### Crystals with the half-Heusler structure and their lattice parameter a, Fermi velocity and Debye temperature

The lattice parameter a, Fermi velocity and Debye temperature shown here for 10 crystals with the half-Heusler structure were obtained by calculation, with PBE as the method and VASP as the program.

| crystal | a (Å) | mean Fermi velocity (×10⁵ m/s) | elastic Debye temperature (K) |
|---|---|---|---|
| VNiSi | 5.4814 | 1.348 | 502.5 |
| NbNiSi | 5.6684 | 3.057 | 440.6 |
| CoPdSi | 5.5038 | 4.302 | 385.0 |
| TaNiSi | 5.6679 | 3.737 | 364.5 |
| TiNiSb | 5.9518 | 2.392 | 361.6 |
| MgCuSn | 6.2479 | 9.774 | 301.8 |
| LiMgSn | 6.4282 | 8.265 | 222.8 |
| YRuBi | 6.6668 | 3.196 | 222.0 |
| LiMgBi | 6.5573 | 6.427 | 189.1 |
| CuPtSb | 6.1506 | 8.294 | 90.5 |

On the whole, crystals with a higher Debye temperature have a smaller lattice parameter a, though there are exceptions. LiMgSn does not fit this tendency: its Debye temperature is higher than that of CuPtSb (222.8 K against 90.5 K), yet its lattice parameter a is larger (6.4282 Å against 6.1506 Å). If we change only one element and move it down its group, the Debye temperature falls at each step: VNiSi 502.5 K, NbNiSi 440.6 K, TaNiSi 364.5 K.